# The minimum direct gap and effective hole mass of crystals of two elements

The table below listed the minimum direct gap and effective hole mass of 8 crystals of two elements, all calculated with mBJ in VASP 6.6.1. We took the crystal structures as previously relaxed with r2SCAN.

| crystal | minimum direct gap (eV) | hole mass (mₑ) |
|---|---|---|
| Ta2O5 (Pmm2) | 3.997 | 2.117 |
| Ga4Cl7 (R-3m) | 3.697 | 3.479 |
| Mg3P2 (P-3m1) | 2.715 | 0.407 |
| CeO2 (fluorite) | 2.123 | 1.615 |
| Cs3Sb (Fm-3m) | 1.723 | 0.976 |
| SiGe5 (Imm2) | 1.396 | 0.137 |
| Ba3Sn2 (P4_32_12) | 0.809 | 0.872 |
| HgS (P6_3mc) | 0.661 | 0.229 |

In this set, the effective hole mass ranged from 0.137 mₑ for SiGe5 to 3.479 mₑ for Ga4Cl7. When the crystals were compared by minimum direct gap and by effective hole mass, a larger minimum direct gap was mostly matched by a larger effective hole mass. Comparing Mg3P2 with Cs3Sb gave a counterexample. The minimum direct gap of Mg3P2, 2.715 eV, was larger than that of Cs3Sb, 1.723 eV, whereas its effective hole mass, 0.407 mₑ, was smaller than the 0.976 mₑ found for Cs3Sb.